Here we list 8 films that contain platinum together with their surface energy and mean nearest-neighbour distance. The values are results of PET-OMat-S calculations that we run in UPET.

```
crystal         crystal structure    film  surface energy (J/m²)  mean nearest-neighbour distance (Å)
TiAl3NiPt(010)               Amm2   5.8 Å                    1.6                                 2.60
Al5Ni4Pt(110)              P4/mmm   8.2 Å                    1.4                                 2.47
Cu2Pt(001)                 I4/mmm   4.9 Å                    1.6                                 2.61
SrPtAs(11-20)            P6_3/mmc   6.4 Å                    0.8                                 2.68
FeCoPt2(110)                 Pmmm   8.7 Å                    1.7                                 2.60
NiPt(110)                  P4/mmm   5.7 Å                    2.2                                 2.61
NiPtSi(110)                 I-4m2   5.9 Å                    1.5                                 2.37
Al4CuPt(100)                 I422  12.3 Å                    1.2                                 2.54
```

The mean nearest-neighbour distance does not follow the surface energy in any clear way here. For mean nearest-neighbour distance, the values run between 2.37 Å for NiPtSi(110) and 2.68 Å for SrPtAs(11-20).